# Band gap and effective electron mass in crystals that contain barium

For 13 crystals that contain barium, the table gives the band gap and effective electron mass as calculated with PBEsol in VASP. We obtain the mean atomic mass from the formula alone, not from the calculations.

<table>
<tr><th>crystal</th><th>band gap (eV)</th><th>electron mass (mₑ)</th><th>mean atomic mass (u)</th></tr>
<tr><td>Ba3PbS4 (Pm-3m)</td><td>1.7</td><td>0.2</td><td>93.4</td></tr>
<tr><td>Ba2TaBiO6 (R-3)</td><td>2.4</td><td>0.5</td><td>76.1</td></tr>
<tr><td>BaCaCu4O4 (I-4m2)</td><td>1.5</td><td>0.4</td><td>49.6</td></tr>
<tr><td>Ba4Y2ScAlSe10 (Cm)</td><td>1.3</td><td>0.4</td><td>88.3</td></tr>
<tr><td>Ba2CdO3 (C2/c)</td><td>2.1</td><td>0.4</td><td>72.5</td></tr>
<tr><td>BaHg2Si2S7 (Pc)</td><td>1.9</td><td>0.4</td><td>68.3</td></tr>
<tr><td>BaSeO (Cc)</td><td>1.5</td><td>0.5</td><td>77.4</td></tr>
<tr><td>K5Ba2Sb3 (I4/mmm)</td><td>0.6</td><td>0.2</td><td>83.5</td></tr>
<tr><td>Ba2LaNbO6 (C2/m)</td><td>3.1</td><td>0.8</td><td>60.2</td></tr>
<tr><td>BaSr2Sn3O9 (P4/mmm)</td><td>1.1</td><td>0.2</td><td>54.2</td></tr>
<tr><td>BaSrCl2F2 (R-3m)</td><td>3.8</td><td>1.0</td><td>55.6</td></tr>
<tr><td>Ba3ZrTi2O9 (Pmm2)</td><td>2.2</td><td>0.7</td><td>49.5</td></tr>
<tr><td>Ba3WO6 (Fm-3m)</td><td>2.7</td><td>0.7</td><td>69.2</td></tr>
</table>

Of all entries, BaSrCl2F2 shows the largest band gap (3.8 eV), while K5Ba2Sb3 shows the smallest band gap (0.6 eV). The effective electron mass and the band gap mostly go up together in this table. The tendency fails for Ba4Y2ScAlSe10 against Ba3PbS4: the effective electron mass of Ba4Y2ScAlSe10 is larger (0.4 mₑ versus 0.2 mₑ), and still its band gap is smaller (1.3 eV versus 1.7 eV).